Table of computed maximum zone-centre phonon frequency without LO shift, lattice parameter c and minimum direct gap for crystals of space group P4/nmm

We compute the maximum zone-centre phonon frequency without LO shift, lattice parameter c and minimum direct gap of 10 crystals of space group P4/nmm with PBEsol, using SIESTA 5.4.2, and collect the results in the table below.

```
crystal  max. phonon at Γ, no LO shift (cm⁻¹)  c (Å)  minimum direct gap (eV)
LaClO                                   473.1   6.82                    4.065
KLiTe                                   349.2   7.63                    2.491
CaClF                                   338.2   6.73                    5.717
SrClF                                   311.2   6.90                    6.152
PbClF                                   294.4   7.12                    3.330
BaClF                                   289.0   7.16                    5.731
SnClF                                   286.7   7.16                    2.702
BaAgSeF                                 277.4   9.28                    1.387
KNaTe                                   192.2   8.28                    1.990
KCuTe                                   152.0   7.67                    0.898
```

SrClF has the largest minimum direct gap in the table (6.152 eV), and KCuTe has the smallest minimum direct gap (0.898 eV). A larger minimum direct gap mostly goes with a smaller lattice parameter c in this set.

Compared with CaClF, SrClF has a larger minimum direct gap (6.152 eV against 5.717 eV), yet a larger lattice parameter c (6.90 Å against 6.73 Å), contrary to the trend. The 6 crystals that contain chlorine have a mean minimum direct gap of 4.616 eV, and the remaining ones a mean minimum direct gap of 1.692 eV. In the series CaClF 5.717 eV, SrClF 6.152 eV, BaClF 5.731 eV, one element moves down its group of the periodic table, and the minimum direct gap changes direction along the way.